The table lists the effective electron mass, minimum direct gap and lattice parameter a of 11 crystals of space group Fm-3m that contain oxygen, calculated with r2SCAN in the unnamed plane-wave code.

\begin{tabular}{lrrr}
\hline
crystal & electron mass (mₑ) & minimum direct gap (eV) & a (Å) \\
\hline
SrCaHf2O6 & 0.51 & 4.326 & 8.20 \\
BaCaHf2O6 & 0.51 & 4.241 & 8.26 \\
SrCaZr2O6 & 0.52 & 3.898 & 8.26 \\
BaSrZr2O6 & 0.51 & 3.814 & 8.35 \\
BaCaZr2O6 & 0.52 & 3.811 & 8.32 \\
KLaHf2O6 & 3.66 & 3.232 & 8.22 \\
ZrSnPb2O6 & 0.30 & 3.035 & 8.23 \\
ZrHfPb2O6 & 0.29 & 2.892 & 8.29 \\
Ba2ZrPbO6 & 0.38 & 2.834 & 8.48 \\
MgSn2TeO6 & 0.31 & 2.648 & 7.94 \\
La2AlBiO6 & 0.87 & 1.402 & 8.19 \\
\hline
\end{tabular}

Here minimum direct gap and lattice parameter a vary without a clear connection. For the 4 crystals that contain barium, the lattice parameter a averages 8.35 Å. For the others it averages 8.19 Å. Of all entries, Ba2ZrPbO6 has the largest lattice parameter a, at 8.48 Å, while MgSn2TeO6 has the smallest, at 7.94 Å.